Calculations with PET-MAD-S 1.6+D3(BJ) in UPET give the elastic constant C44, elastic constant C12, shear modulus and transverse speed of sound of the 9 crystals of three elements listed here.

```
crystal   structure  C44 (GPa)  C12 (GPa)  shear modulus (GPa)  transverse speed of sound (km/s)
SnSiO4      P-42_1m     138.24      182.7                  140                             4.832
MgSnO3          R-3      82.19      131.5                   89                             3.959
NaHgSb     P6_3/mmc       7.90       52.5                   14                             1.460
Ca2NF         P-3m1      15.97       49.1                   34                             3.317
Al2AsP          R3m      38.37       46.3                   44                             3.755
Ga3InSb4       P3m1      22.03       31.9                   27                             2.194
AlIn4Sb5        R3m      19.77       31.1                   22                             2.011
Ag4I3Cl       Pm-3m       9.01       28.9                   12                             1.355
CsK2P       Heusler      10.41       16.2                    9                             1.659
```

There is a tendency for a higher elastic constant C44 to go with a higher transverse speed of sound. The trend does not hold everywhere. Compared with Ca2NF, Ga3InSb4 has a higher elastic constant C44 (22.03 GPa against 15.97 GPa), but its transverse speed of sound is lower (2.194 km/s against 3.317 km/s). Among these crystals, the elastic constant C44 is highest for SnSiO4 and lowest for NaHgSb, at 138.24 GPa and 7.90 GPa respectively.